The table lists the calculated defect formation energy and maximum shift of a host atom of 7 point defects in crystals that contain silicon. All values were obtained with PET-OMAD-S in UPET 0.3.1.

| crystal | crystal structure | defect | defect formation energy (eV) | max. shift of a host atom (Å) |
|---|---|---|---|---|
| Ni3IrSi4 | Pm | Si-on-Ir antisite, cell of 32 atoms | 2.44 | 0.12 |
| Si3Ge2Sn | Imm2 | Si vacancy (site 3 of 3), cell of 29 atoms | 0.96 | 1.75 |
| Si3GeC2 | Pmm2 | Si vacancy (site 2 of 4), cell of 23 atoms | 0.87 | 0.36 |
| Si2GeC | P3m1 | Ge-on-C antisite (site 2 of 2), cell of 32 atoms | 0.58 | 0.63 |
| Ti4Si3Ge | P2/m | Ti-on-Si antisite (site 2 of 3), cell of 32 atoms | 0.47 | 0.11 |
| SiGe | R3m | Ge-on-Si antisite (next to 1 Ge and 3 Si), +2.4% biaxial strain in the (0001) plane, cell of 32 atoms | -0.11 | 0.04 |
| SiSn3 | P-4m2 | Li interstitial, cell of 33 atoms | -0.46 | 0.08 |

Where the maximum shift of a host atom is larger, the defect formation energy is mostly higher too. This trend is not followed by the Ge-on-C antisite in Si2GeC and the Si-on-Ir antisite in Ni3IrSi4. For the Ge-on-C antisite in Si2GeC, the maximum shift of a host atom is 0.63 Å and the defect formation energy is 0.58 eV, while for the Si-on-Ir antisite in Ni3IrSi4 they are 0.12 Å and 2.44 eV. Thus the maximum shift of a host atom of the Ge-on-C antisite in Si2GeC is larger, but its defect formation energy is lower. The highest defect formation energy in the table is found for the Si-on-Ir antisite in Ni3IrSi4, at 2.44 eV, and the lowest for the Li interstitial in SiSn3, at -0.46 eV.

Only neutral defects were considered, with energies referenced to the pure elements as the source and sink of atoms.